Elastic constant C12, elastic constant C11 and minimum direct gap computed for crystals of two elements

For 15 crystals of two elements, the elastic constant C12, elastic constant C11 and minimum direct gap were calculated with WC in SIESTA 5.4.2 and collected in the table below.

```
crystal,structure,C12 (GPa),C11 (GPa),minimum direct gap (eV)
NaH,rock salt,12.6,46.75,4.60
ZrO2,P4_2/nmc,228.5,391.53,4.01
AlP,zinc blende,63.6,125.25,3.30
RbH,rock salt,3.2,24.96,2.74
Li3As,P6_3/mmc,19.7,98.16,1.70
Cu2Se,Pn-3m,56.9,56.66,1.63
GeS2,P3_121,28.1,33.19,1.59
ZnSe,P4_2/mnm,57.4,53.50,1.44
SrSe2,I4/mcm,53.4,75.79,1.36
ZnO,P4_2/mnm,109.5,151.80,0.94
ZnSe2,Pa-3,57.7,115.90,0.89
SnC,zinc blende,85.3,196.15,0.85
CdSe2,Pa-3,48.8,86.62,0.79
Si3As4,P-43m,46.6,105.29,0.59
ZrC,zinc blende,144.2,186.76,0.48
```

No crystal in the table exceeded ZrO2 in elastic constant C11, which came to 391.53 GPa, and none fell below RbH, at 24.96 GPa. The table showed a tendency for crystals of higher elastic constant C12 to have a higher elastic constant C11. An exception was ZnSe: its elastic constant C12 of 57.4 GPa was higher than the 19.7 GPa of Li3As, yet its elastic constant C11, 53.50 GPa, was lower than that of Li3As, 98.16 GPa. Another exception was found for Cu2Se and Si3As4. Although Cu2Se had the higher elastic constant C12, at 56.9 GPa compared with 46.6 GPa for Si3As4, its elastic constant C11 (56.66 GPa) was lower than that of Si3As4 (105.29 GPa).